**A table of density and formation energy for crystals that contain germanium**

The table lists the density and formation energy of 14 crystals that contain germanium, which I calculated with rev-vdW-DF2 in VASP 6.6.1.

```json
[
  {"crystal": "TaGe2Sb (P3m1)", "density (g/cm³)": 7.537, "formation energy (eV/atom)": 0.3517},
  {"crystal": "In2GeBi2Se7 (P-3m1)", "density (g/cm³)": 6.644, "formation energy (eV/atom)": -0.3988},
  {"crystal": "GeSn8C7 (P3m1)", "density (g/cm³)": 6.540, "formation energy (eV/atom)": 0.7554},
  {"crystal": "In2GeSnTe5 (R3m)", "density (g/cm³)": 6.354, "formation energy (eV/atom)": -0.2250},
  {"crystal": "Zn7GeO8 (Cm)", "density (g/cm³)": 6.338, "formation energy (eV/atom)": -1.4004},
  {"crystal": "Ge3Sn5O8 (Cm)", "density (g/cm³)": 5.780, "formation energy (eV/atom)": -1.2636},
  {"crystal": "GeSnO4 (P-3m1)", "density (g/cm³)": 5.676, "formation energy (eV/atom)": -1.5619},
  {"crystal": "Sc2GeTe4 (R3m)", "density (g/cm³)": 5.527, "formation energy (eV/atom)": -0.8727},
  {"crystal": "GeSn3O6 (R3)", "density (g/cm³)": 5.296, "formation energy (eV/atom)": -1.5913},
  {"crystal": "Sc2Ge2Te4S (R3m)", "density (g/cm³)": 5.234, "formation energy (eV/atom)": -0.7237},
  {"crystal": "GeSnSe2S2 (Pm)", "density (g/cm³)": 4.978, "formation energy (eV/atom)": -0.2922},
  {"crystal": "SiGe4C3 (P3m1)", "density (g/cm³)": 4.949, "formation energy (eV/atom)": 0.7316},
  {"crystal": "ZnGeTeSe (P-6m2)", "density (g/cm³)": 4.707, "formation energy (eV/atom)": -0.0500},
  {"crystal": "GeS (NiAs type)", "density (g/cm³)": 4.275, "formation energy (eV/atom)": -0.2601}
]
```

The formation energy and the density do not appear to be related in any clear way here. I cannot tell from calculations of this kind whether all of these crystals can be made, and some exist only on paper.